**Calculated formation energy, volume per atom and density of states near the Fermi level of crystals that contain phosphorus**

Listed below are 11 crystals that contain phosphorus together with their formation energy, volume per atom and density of states near the Fermi level, as calculated in the unnamed plane-wave code at the r2SCAN level.

```
crystal             formation energy (eV/atom)  volume per atom (Å³)  DOS within 0.2 eV of the Fermi level (states/eV per atom)
Cs2CuPBr6 (P4/mmm)                       −1.12                 30.01                                                       0.16
TaNb2P3 (Amm2)                           −1.07                 15.94                                                       0.18
ScAl2GaP4 (P4/mmm)                       −0.56                 17.04                                                       0.25
Cd2PCl (R-3m)                            −0.50                 22.46                                                       0.13
WP (Pnma)                                −0.39                 14.54                                                       0.37
Ga3Sb2P (P3m1)                           −0.25                 25.90                                                       0.03
In3Sb2P (P3m1)                           −0.23                 31.95                                                       0.03
Ga5As2PN2 (R3m)                          −0.23                 17.45                                                       0.07
In2PN (R3m)                              −0.04                 20.39                                                       0.10
SnP3 (R-3m)                              −0.03                 21.26                                                       0.21
In2B3As2P3 (R3m)                          0.01                 17.50                                                       0.24
```

The density of states near the Fermi level and the volume per atom tend to move in opposite directions: a higher density of states near the Fermi level mostly goes with a smaller volume per atom. One case running against this is Cs2CuPBr6, whose density of states near the Fermi level (0.16 states/eV per atom) exceeds that of Ga5As2PN2 (0.07 states/eV per atom) while its volume per atom (30.01 Å³) is larger than that of Ga5As2PN2 (17.45 Å³).